### Calculated band gaps of crystals of space group C2/m that contain oxygen

This table gives band gaps for 11 crystals of space group C2/m that contain oxygen. The values are not measured. They were calculated with WC, using FLEUR MaX-R8.1. The crystal structures were relaxed beforehand with a different method, r2SCAN. Unlike the other columns, the mean atomic mass is fixed by the formula and needs no calculation.

```json
[
  {"crystal": "HfTa3O8", "band gap (eV)": 0.00, "mean atomic mass (u)": 70.78},
  {"crystal": "HfCdO3", "band gap (eV)": 2.51, "mean atomic mass (u)": 67.78},
  {"crystal": "Co3PdPt2O6", "band gap (eV)": 0.00, "mean atomic mass (u)": 64.11},
  {"crystal": "In2O3", "band gap (eV)": 0.85, "mean atomic mass (u)": 55.53},
  {"crystal": "Sc2AlAg3O6", "band gap (eV)": 1.86, "mean atomic mass (u)": 44.71},
  {"crystal": "ScAl2Ag3O6", "band gap (eV)": 1.57, "mean atomic mass (u)": 43.21},
  {"crystal": "HfTi3O8", "band gap (eV)": 1.93, "mean atomic mass (u)": 37.51},
  {"crystal": "V2Zn2O7", "band gap (eV)": 1.99, "mean atomic mass (u)": 31.33},
  {"crystal": "SiGe3O8", "band gap (eV)": 2.34, "mean atomic mass (u)": 31.16},
  {"crystal": "Si3SnO8", "band gap (eV)": 3.47, "mean atomic mass (u)": 27.58},
  {"crystal": "Si3GeO8", "band gap (eV)": 4.02, "mean atomic mass (u)": 23.74}
]
```

In general, the band gap is smaller where the mean atomic mass is higher, although there are exceptions. The tendency does not hold for HfCdO3 and ScAl2Ag3O6. For HfCdO3, the mean atomic mass is 67.78 u and the band gap is 2.51 eV. For ScAl2Ag3O6, they are 43.21 u and 1.57 eV. So HfCdO3 has the higher mean atomic mass but the larger band gap. The mean band gap is 3.28 eV for the 3 crystals that contain silicon and 1.34 eV for the crystals that do not.